We report the bulk modulus and shear modulus of 19 crystals of three elements, calculated at the MACE-MPA-0 level with MACE. The column for mean atomic mass is taken from the formula and is not a result of the calculations.

```
crystal       structure  mean atomic mass (u)  bulk modulus (GPa)  shear modulus (GPa)
LiScO2         P4_12_12                 20.97                53.4                   18
GdSc3O6              Cm                 38.81               111.3                   38
BeCd2O3            Imm2                 46.97               118.7                   40
CoNiSn2            Pnnm                 88.76               115.3                   42
TiZn2Ni         Heusler                 59.33               123.3                   42
Ni3PdGe4             Cc                 71.63               120.9                   46
Ga2CuO4          spinel                 38.14               145.0                   50
Hf3NiSi4             Pm                 88.31               144.7                   58
TaNbRu2            Pmmm                119.00               214.3                   61
NbCoGe     half-Heusler                 74.82               194.2                   79
CoNi6Pd          P4/mmm                 64.69               206.9                   95
MnCo2B             Pnma                 45.90               179.2                   98
VMn2Al            Pm-3m                 46.95               165.3                   98
Al3InN4           P-43m                 31.47               185.7                   99
GaInN2           P4/mmm                 53.14               183.6                  106
Ir3RuO8             R-3                 67.14               264.5                  119
NbW2Mo3            C2/m                124.74               315.3                  119
AlCo2W           P4/mmm                 82.17               260.5                  124
W3Mo2Si10          Fmmm                 68.28               283.5                  191
```

On the whole, the data show a positive tendency, with a higher shear modulus mostly found alongside a higher bulk modulus. One exception is TaNbRu2 relative to GaInN2. The bulk modulus is 214.3 GPa for TaNbRu2 and 183.6 GPa for GaInN2, but the shear modulus of TaNbRu2, 61 GPa, is lower than the 106 GPa of GaInN2. Averaged over the 3 crystals that contain tungsten, the bulk modulus is 286.4 GPa. For the other crystals the mean is 157.9 GPa.